For 7 point defects in crystals that contain silicon, the maximum shift of a host atom and outward shift of the neighbours below were calculated with optB88-vdW using CP2K.

```
crystal    crystal structure                                             defect  max. shift of a host atom (Å)  mean outward shift of neighbours (Å)
SiGe11                    Cm        Ge vacancy (site 3 of 11), cell of 23 atoms                            0.5                                -0.173
Si11C                     Pm        Si vacancy (site 8 of 11), cell of 23 atoms                            0.7                                 0.188
Si3Ge7                   R3m         Si vacancy (site 3 of 3), cell of 29 atoms                            0.4                                -0.298
Ni2Si                   Pnma         Ni vacancy (site 1 of 2), cell of 23 atoms                            0.1                                -0.024
Hf2SiSnO8              I-4m2         Hf vacancy (8-fold site), cell of 23 atoms                            0.4                                 0.261
SiGe4                   C2/m  Si-on-Ge antisite (site 3 of 4), cell of 30 atoms                            0.1                                -0.051
Si3Ge4Sn                Pmm2                Si-on-Sn antisite, cell of 32 atoms                            0.2                                -0.173
```

The outward shift of the neighbours shows no clear dependence on the maximum shift of a host atom in these data. The largest outward shift of the neighbours belongs to the Hf vacancy in Hf2SiSnO8 (0.261 Å), the smallest outward shift of the neighbours to the Si vacancy in Si3Ge7 (-0.298 Å). Averaged over the 4 crystals that contain germanium, the outward shift of the neighbours is -0.174 Å. Over the others it is 0.142 Å.